The Young's modulus, transverse speed of sound and band gap of 17 crystals of space group R-3 were calculated with PBEsol in GPAW and are tabulated below.

| crystal | Young's modulus (GPa) | transverse speed of sound (km/s) | band gap (eV) |
|---|---|---|---|
| Pd2PtTe6 | 88 | 1.939 | 0.0 |
| PdPt2Te6 | 94 | 1.953 | 0.0 |
| HfZnO3 | 119 | 2.257 | 3.9 |
| MgTiSe3 | 71 | 2.394 | 0.2 |
| ZrCu2WO6 | 142 | 2.627 | 0.5 |
| LiNbS3 | 61 | 2.655 | 0.9 |
| Ge | 105 | 2.703 | 0.0 |
| GePbB2O6 | 151 | 3.106 | 3.6 |
| MgTiS3 | 90 | 3.392 | 0.8 |
| LaMg2TaO6 | 204 | 3.620 | 4.3 |
| CaMgGe2O6 | 162 | 3.944 | 4.0 |
| CaAl2SnO6 | 172 | 4.056 | 4.1 |
| Al6Ru | 174 | 4.068 | 0.0 |
| SiSn3O8 | 305 | 4.106 | 1.4 |
| AlInB2O6 | 255 | 4.604 | 4.1 |
| CaMgSi2O6 | 193 | 4.906 | 5.2 |
| C | 1055 | 11.804 | 3.3 |

Crystals with a higher transverse speed of sound generally have a higher Young's modulus. LiNbS3 departs from this: its transverse speed of sound is higher than that of PdPt2Te6 (2.655 km/s against 1.953 km/s), yet its Young's modulus is lower (61 GPa against 94 GPa). The Young's modulus ranges from 61 GPa for LiNbS3 to 1055 GPa for C. Whether each of these crystals can be made is not shown by such calculations. Some of them exist only on paper.